Values of volume per atom and density for 14 crystals that contain phosphorus are given below. They were calculated with VASP 6.6.1 at the PBE level. Mean atomic mass comes from the chemical formula, not from the calculations. Volumes from PBE are usually slightly larger than measured. The densities are therefore slightly too low.

| crystal | volume per atom (Å³) | mean atomic mass (u) | density (g/cm³) |
|---|---|---|---|
| BiP (wurtzite) | 32.04 | 120 | 6.2 |
| SbP (zinc blende) | 31.73 | 76 | 4.0 |
| Ga4BiP3 (P-4m2) | 23.62 | 73 | 5.1 |
| BiP (CsCl type) | 23.18 | 120 | 8.6 |
| ScSb2P3 (P6/mmm) | 21.66 | 64 | 4.9 |
| Ge3P4 (Cc) | 20.98 | 49 | 3.9 |
| ScAlSbP3 (P-6m2) | 20.58 | 48 | 3.9 |
| Si7P (R-3m) | 20.22 | 28 | 2.3 |
| GeP4 (I4/mmm) | 16.42 | 39 | 4.0 |
| NbP (I4_1/amd) | 16.02 | 62 | 6.4 |
| ReP (NiAs type) | 15.48 | 109 | 11.6 |
| Si5P (F-43m) | 15.36 | 29 | 3.1 |
| BP3 (I4/mmm) | 13.43 | 26 | 3.2 |
| B2P (Pnnm) | 10.15 | 18 | 2.9 |

BiP (wurtzite) has the largest volume per atom in the table, at 32.04 Å³. B2P has the smallest, at 10.15 Å³. Where the mean atomic mass is higher, the volume per atom is mostly larger too. The tendency does not hold for ReP and Ge3P4. Here ReP has the higher mean atomic mass, 109 u against 49 u, but a smaller volume per atom, 15.48 Å³ against 20.98 Å³.